The effective hole mass, effective electron mass and minimum direct gap of 8 crystals that contain oxygen follow. They were calculated with SIESTA 5.4.2, using PBE+D3. The crystal structures were relaxed beforehand with a different method, PBE. The mean atomic mass is not a calculated result. It follows from the formula.

| crystal | hole mass (mₑ) | electron mass (mₑ) | mean atomic mass (u) | minimum direct gap (eV) |
|---|---|---|---|---|
| AlInCdO4 (R3m) | 3.0 | 0.206 | 45.46 | 1.04 |
| Na2Pb6BiSbO12 (R-3) | 1.1 | 2.370 | 82.36 | 1.15 |
| MgZn5O6 (Cm) | 0.6 | 0.196 | 37.27 | 1.25 |
| AlGaIn2O6 (R3) | 1.7 | 0.211 | 42.23 | 1.93 |
| Na2Ca6BiSbO12 (R-3) | 2.4 | 0.568 | 36.78 | 2.24 |
| Mg4CdO5 (Immm) | 1.9 | 0.297 | 28.96 | 2.65 |
| LuAl2GaO6 (R3) | 3.1 | 0.359 | 39.47 | 3.75 |
| Li8SiGeO8 (Amm2) | 2.9 | 0.638 | 15.79 | 4.44 |

Li8SiGeO8 has the largest minimum direct gap in the table, 4.44 eV. AlInCdO4 has the smallest minimum direct gap, 1.04 eV. There is a negative tendency. Where the mean atomic mass is higher, the minimum direct gap is mostly smaller. An exception: LuAl2GaO6 has a higher mean atomic mass than Na2Ca6BiSbO12 (39.47 u against 36.78 u). Its minimum direct gap is larger all the same (3.75 eV against 2.24 eV). A calculated result says nothing about synthesis. Some of these crystals are known only on paper.